For 11 crystals that contain antimony, the estimated Vickers hardness and band gap were calculated with PBE in VASP and are given in the table.

```json
[
  {"crystal": "GaInSbAs", "structure": "R3m", "estimated Vickers hardness (GPa)": 4.0, "band gap (eV)": 0.0},
  {"crystal": "Al2Ga3InSb6", "structure": "P3m1", "estimated Vickers hardness (GPa)": 3.9, "band gap (eV)": 0.0},
  {"crystal": "BSb", "structure": "zinc blende", "estimated Vickers hardness (GPa)": 12.7, "band gap (eV)": 0.8},
  {"crystal": "GaSb", "structure": "wurtzite", "estimated Vickers hardness (GPa)": 4.3, "band gap (eV)": 0.0},
  {"crystal": "In4SbAsP2", "structure": "Amm2", "estimated Vickers hardness (GPa)": 3.8, "band gap (eV)": 0.0},
  {"crystal": "Al3SbP2", "structure": "P3m1", "estimated Vickers hardness (GPa)": 5.9, "band gap (eV)": 0.3},
  {"crystal": "BSb", "structure": "wurtzite", "estimated Vickers hardness (GPa)": 13.0, "band gap (eV)": 0.8},
  {"crystal": "Al3Ga3Sb3As2P", "structure": "P31m", "estimated Vickers hardness (GPa)": 5.2, "band gap (eV)": 0.2},
  {"crystal": "GaIn3Sb4", "structure": "Cm", "estimated Vickers hardness (GPa)": 3.1, "band gap (eV)": 0.0},
  {"crystal": "Al2SbAs", "structure": "Pmc2_1", "estimated Vickers hardness (GPa)": 4.9, "band gap (eV)": 0.8},
  {"crystal": "Ga4SbAs3", "structure": "P-43m", "estimated Vickers hardness (GPa)": 5.3, "band gap (eV)": 0.0}
]
```

Of all entries, BSb (wurtzite) has the highest estimated Vickers hardness (13.0 GPa) and GaIn3Sb4 the lowest estimated Vickers hardness (3.1 GPa). The estimated Vickers hardness and the band gap tend to rise together across the table. An exception appears when Al3SbP2 is compared with Al2SbAs. With an estimated Vickers hardness of 5.9 GPa against 4.9 GPa, Al3SbP2 has the higher estimated Vickers hardness, while its band gap (0.3 eV) is smaller than that of Al2SbAs (0.8 eV). Crystals that contain gallium, 6 in number, have a mean estimated Vickers hardness of 4.3 GPa, while the rest average 8.1 GPa.